Calculated maximum zone-centre phonon frequency without LO shift and c-axis product of resistivity and mean free path for crystals of space group I4/mmm that contain tungsten

The table lists the maximum zone-centre phonon frequency without LO shift and c-axis product of resistivity and mean free path of 8 crystals of space group I4/mmm that contain tungsten, calculated with PBEsol in the unnamed code.

```
crystal,"max. phonon at Γ, no LO shift (cm⁻¹)",c-axis product of resistivity and mean free path (×10⁻¹⁶ Ω m²)
Pt2W,178.7,40.41
V2W,282.2,5.85
Pd2W,218.6,30.59
W2Mo3,244.8,6.96
TiW2,266.6,12.00
W2Ge3,229.7,17.35
WMo2,258.7,6.46
Nb2W3,256.2,9.41
```

Most crystals with a higher maximum zone-centre phonon frequency without LO shift have a smaller c-axis product of resistivity and mean free path, with some exceptions. TiW2 and W2Mo3 go against this. TiW2 has the higher maximum zone-centre phonon frequency without LO shift (266.6 cm⁻¹ against 244.8 cm⁻¹), yet its c-axis product of resistivity and mean free path, 12.00 ×10⁻¹⁶ Ω m², is larger than that of W2Mo3, 6.96 ×10⁻¹⁶ Ω m². At 282.2 cm⁻¹, the maximum zone-centre phonon frequency without LO shift of V2W is the highest in the table. At 178.7 cm⁻¹, that of Pt2W is the lowest.